For 12 hafnium vacancies, we calculated the maximum shift of a host atom, defect formation energy and outward shift of the neighbours with PET-OMAD-S, using UPET. The results are given below.

| crystal | crystal structure | defect | max. shift of a host atom (Å) | defect formation energy (eV) | mean outward shift of neighbours (Å) |
|---|---|---|---|---|---|
| Hf2SnS6 | – | Hf vacancy, sheet, cell of 26 atoms | 1.2 | 7.098 | 0.33 |
| HfO2 | P2_1/c | Hf vacancy, cell of 23 atoms | 0.6 | 17.296 | 0.20 |
| Hf5C3N2 | R-3m | Hf vacancy (next to 6 N), cell of 29 atoms | 0.1 | 3.510 | 0.14 |
| ScHf2C3 | P-3m1 | Hf vacancy, cell of 23 atoms | 0.1 | 9.800 | 0.11 |
| Hf8C5 | R-3m | Hf vacancy (4-fold site), cell of 25 atoms | 0.1 | 4.321 | 0.10 |
| ZrHf4N5 | R-3m | Hf vacancy (site 1 of 2), cell of 29 atoms | 0.1 | 2.388 | 0.07 |
| HfTi2CN2 | P3m1 | Hf vacancy, cell of 23 atoms | 0.1 | 5.454 | 0.06 |
| HfTi3N4 | R-3m | Hf vacancy, cell of 31 atoms | 0.1 | 2.726 | 0.05 |
| Hf3TiN4 | I4/mmm | Hf vacancy (site 1 of 2), cell of 31 atoms | 0.1 | 2.912 | 0.04 |
| HfTa2NbC4 | Cmmm | Hf vacancy, cell of 31 atoms | 0.1 | 5.889 | 0.00 |
| ZrHf | WC type | Hf vacancy, cell of 35 atoms | 0.0 | 2.190 | -0.01 |
| Zr2HfTiSi4 | Pm | Hf vacancy, cell of 31 atoms | 0.1 | 3.498 | -0.08 |

Where the outward shift of the neighbours is larger, the maximum shift of a host atom is usually larger too. Compared with the Hf vacancy in Zr2HfTiSi4, the Hf vacancy in ZrHf has a larger outward shift of the neighbours (-0.01 Å against -0.08 Å) but a smaller maximum shift of a host atom (0.0 Å against 0.1 Å), contrary to the trend. For the 3 crystals that contain zirconium, the mean outward shift of the neighbours is -0.01 Å. The remaining crystals average 0.11 Å. Values of the outward shift of the neighbours lie between -0.08 Å, for the Hf vacancy in Zr2HfTiSi4, and 0.33 Å, for the Hf vacancy in Hf2SnS6.